Maximum shift of a host atom and outward shift of the neighbours of point defects in crystals that contain nitrogen

The table lists the maximum shift of a host atom and outward shift of the neighbours of 9 point defects in crystals that contain nitrogen, calculated with PET-OMat-S+D3(BJ) in UPET 0.3.1.

```
crystal     crystal structure                                           defect  max. shift of a host atom (Å)  mean outward shift of neighbours (Å)
MgGa2GeN4                 I-4              Ge-on-Mg antisite, cell of 32 atoms                           0.07                                   0.1
Si3Ge3N8                   R3              Si-on-Ge antisite, cell of 28 atoms                           0.10                                  -0.1
Sc2AlInN4                P2/m                     In vacancy, cell of 31 atoms                           0.12                                   0.0
SiGe5N8                   I-4       N vacancy (next to 3 Ge), cell of 27 atoms                           0.13                                  -0.1
YSc5N6                   P2/m       Sc vacancy (site 1 of 3), cell of 23 atoms                           0.18                                   0.2
Al3GaIn2N6                 Cm       Al vacancy (site 2 of 3), cell of 35 atoms                           0.30                                   0.3
Al2Ga4P3N3               P3m1  P-on-N antisite (site 1 of 3), cell of 36 atoms                           0.35                                   0.3
Sr6GaN5              P6_3/mcm                     Sr vacancy, cell of 23 atoms                           0.37                                   0.2
Y2Sc2AlN5                  Cm       N vacancy (next to 1 Al), cell of 29 atoms                           0.39                                   0.4
```

Crystals with a larger maximum shift of a host atom tend to have a larger outward shift of the neighbours as well. The trend does not hold everywhere. Compared with the Ge-on-Mg antisite in MgGa2GeN4, the N vacancy in SiGe5N8 has a larger maximum shift of a host atom (0.13 Å against 0.07 Å), but its outward shift of the neighbours is smaller (-0.1 Å against 0.1 Å).